Computed values of minimum optical phonon frequency, Young's modulus and Poisson's ratio for crystals that contain silicon

Listed below are 16 crystals that contain silicon with their minimum optical phonon frequency, Young's modulus and Poisson's ratio. The values were calculated in UPET at the PET-OMat-S level.

```
crystal              min. optical phonon at Γ (cm⁻¹)  Young's modulus (GPa)  Poisson's ratio
TaMoSi3Ge (P4mm)                               137.5                    325             0.20
HfNb2WSi4 (Pm)                                 114.7                    234             0.29
Si5PbN8 (Pm)                                    74.2                    226             0.25
ScTaRu2Si2 (Pmn2_1)                             91.5                    219             0.31
TiWSiC (Pmm2)                                  116.3                    198             0.33
Hf2SiGe (Pmc2_1)                                89.9                    192             0.27
NbWSi4 (Amm2)                                   93.3                    189             0.32
FePdSiGe (P2_1)                                 88.8                    143             0.31
Y2Ni2SiTe (R3m)                                 99.1                    119             0.27
SiGe2 (P3m1)                                    63.1                    119             0.20
CoNi2RuSi8 (P2/m)                               82.0                    110             0.38
TiVSi2 (Immm)                                   81.3                    109             0.38
Si5Sn3 (Cmm2)                                   55.3                     90             0.25
Ru4SiPb3 (R3)                                   52.0                     84             0.38
Ni2PdRu2Si10 (R3m)                              41.4                     72             0.42
BaZrInSi2 (Cmmm)                                29.9                     44             0.36
```

The Young's modulus tended to follow the minimum optical phonon frequency. Crystals whose minimum optical phonon frequency was higher generally showed a higher Young's modulus. Y2Ni2SiTe and Si5PbN8 went against this. With a minimum optical phonon frequency of 99.1 cm⁻¹, Y2Ni2SiTe exceeded Si5PbN8, at 74.2 cm⁻¹, yet the Young's modulus of Y2Ni2SiTe was 119 GPa and thus lower than the 226 GPa of Si5PbN8. The highest Young's modulus in the table, 325 GPa, was found for TaMoSi3Ge. The lowest, 44 GPa, was found for BaZrInSi2.